## Overview of maximum gap near the Fermi level and maximum shift of a host atom in hydrogen interstitials

Calculated with PBEsol in VASP, the maximum gap near the Fermi level and maximum shift of a host atom of 14 hydrogen interstitials are collected in the table below.

| crystal | crystal structure | defect | max. gap near the Fermi level (eV) | max. shift of a host atom (Å) |
|---|---|---|---|---|
| LiTaO3 | R3c | H interstitial, cell of 41 atoms | 3.4 | 1.079 |
| AlInP2 | R3m | H interstitial, cell of 29 atoms | 1.1 | 0.754 |
| CdS | zinc blende | H interstitial, cell of 33 atoms | 1.0 | 0.462 |
| Li2CuSb | F-43m | H interstitial, cell of 33 atoms | 0.3 | 0.434 |
| Al2GaAs3 | P3m1 | H interstitial, cell of 25 atoms | 1.0 | 0.420 |
| MgZnO2 | P3m1 | H interstitial, −1.5% biaxial strain in the (0001) plane, cell of 37 atoms | 1.6 | 0.358 |
| SnO2 | P4_2/mnm | H interstitial, +2% biaxial strain in the (001) plane, cell of 25 atoms | 0.8 | 0.354 |
| Si7Sn | R3m | H interstitial, cell of 33 atoms | 0.2 | 0.350 |
| Y2TaNbO8 | C2 | H interstitial, cell of 25 atoms | 3.2 | 0.298 |
| BaSrTi2O6 | I4mm | H interstitial, cell of 31 atoms | 2.0 | 0.275 |
| Mg3TeC | Pm-3m | H interstitial, cell of 36 atoms | 0.8 | 0.221 |
| Si3Ge3N8 | R3 | H interstitial, cell of 29 atoms | 3.0 | 0.183 |
| NaYbS2 | R-3m | H interstitial, cell of 29 atoms | 1.1 | 0.122 |
| Ba2BrClF2 | P4mm | H interstitial, cell of 25 atoms | 1.5 | 0.106 |

Maximum gap near the Fermi level shows no clear dependence on maximum shift of a host atom here.